Results for crystals of two elements: Drude plasma energy, product of resistivity and mean free path and density of states near the Fermi level

For 14 crystals of two elements, the Drude plasma energy, product of resistivity and mean free path and density of states near the Fermi level were calculated with r2SCAN, using the unnamed code, and are collected in the table. All structures had previously been relaxed using PBEsol. The mean atomic mass is derived from the chemical formula rather than from the calculations.

```
crystal             Drude plasma energy (eV)  mean atomic mass (u)  resistivity × mean free path (×10⁻¹⁶ Ω m²)  DOS within 0.2 eV of the Fermi level (states/eV per atom)
IrRu (P-3m1)                             8.2                   147                                        5.13                                                       0.81
ZnCd (Fd-3m)                            10.9                    89                                        6.57                                                       0.33
CuIr (P-3m1)                             6.5                   128                                        6.72                                                       0.81
In5Sn (R32)                              9.4                   115                                        7.92                                                       0.45
Ir3Si (Cu3Au type)                       4.9                   151                                        8.57                                                       0.94
In3Ag (P-6m2)                            8.9                   113                                        8.79                                                       0.37
LuC2 (I4/mmm)                            7.6                    66                                        9.79                                                       0.22
YC2 (I4/mmm)                             7.1                    38                                       10.42                                                       0.24
VAl2 (P6/mmm)                            3.7                    35                                       11.42                                                       0.91
TiSi2 (Fddd)                             5.4                    35                                       12.09                                                       0.34
HfCl2 (fluorite)                         3.0                    83                                       12.16                                                       1.32
Li3In2 (R-3m)                            5.6                    50                                       16.75                                                       0.20
HfH2 (I4/mmm)                            4.2                    60                                       19.09                                                       0.15
RbSe2 (I4/mmm)                           2.9                    81                                       19.98                                                       0.99
```

In general, the Drude plasma energy is lower where the product of resistivity and mean free path is larger. An exception is seen for In3Ag and CuIr: In3Ag has the larger product of resistivity and mean free path of the two (8.79 ×10⁻¹⁶ Ω m² against 6.72 ×10⁻¹⁶ Ω m²), yet its Drude plasma energy is higher (8.9 eV against 6.5 eV). At the top of the range in Drude plasma energy stands ZnCd with 10.9 eV. At the bottom stands RbSe2 with 2.9 eV.